## Table of calculated lattice parameter a and band gap: crystals of space group Imm2

Listed below are the lattice parameter a and band gap of 9 crystals of space group Imm2, as calculated with PW91 in GPAW 26.7.0.

| crystal | a (Å) | band gap (eV) |
|---|---|---|
| In3As2N | 4.08 | 0.0 |
| TaNbP2 | 3.34 | 0.0 |
| TaNbSb2 | 3.71 | 0.0 |
| AlGaInAs3 | 4.16 | 0.3 |
| TaNbN2 | 2.91 | 0.4 |
| Ga3As2P | 4.02 | 0.5 |
| Si2Ge | 3.94 | 0.6 |
| AlGaInP3 | 4.00 | 1.3 |
| Al2GaP3 | 3.90 | 1.7 |

No clear relation between lattice parameter a and band gap is apparent in this table. The crystals Ga3As2P and AlGaInP3 have nearly the same lattice parameter a (4.02 Å and 4.00 Å) but clearly different band gaps (0.5 eV and 1.3 eV).